The band gaps shown for the following 8 crystals that contain scandium were obtained by calculation, with PBE0 as the method and VASP 6.6.1 as the code. The structures used here come from an earlier relaxation with PBEsol. The column for mean atomic mass needs no calculation, since the formula determines it.

| crystal | structure | band gap (eV) | mean atomic mass (u) |
|---|---|---|---|
| Ba2ScTaO6 | P4/mmm | 3.11 | 59.66 |
| Lu2ScAlO6 | P4/mmm | 4.84 | 51.79 |
| Ba3Sc2O5F2 | I4/mmm | 6.31 | 51.66 |
| ScInN2 | R-3m | 3.85 | 46.95 |
| La2ScAlO6 | I4/m | 5.68 | 44.58 |
| Sc4AlGaN6 | P4/mmm | 2.06 | 30.05 |
| ScInSi2O7 | C2 | 6.22 | 29.81 |
| Sc2AlN3 | Immm | 2.24 | 26.49 |

Among these crystals, Ba3Sc2O5F2 has the largest band gap (6.31 eV) and Sc4AlGaN6 the smallest (2.06 eV). In this table, the band gap and the mean atomic mass show no clear relation to each other.

Of the crystals listed, 5 contain oxygen. Their mean band gap is 5.23 eV, compared with 2.72 eV for the others. The crystals Ba3Sc2O5F2 and ScInSi2O7 have nearly the same band gap (6.31 eV and 6.22 eV), but clearly different values of the mean atomic mass: 51.66 u and 29.81 u.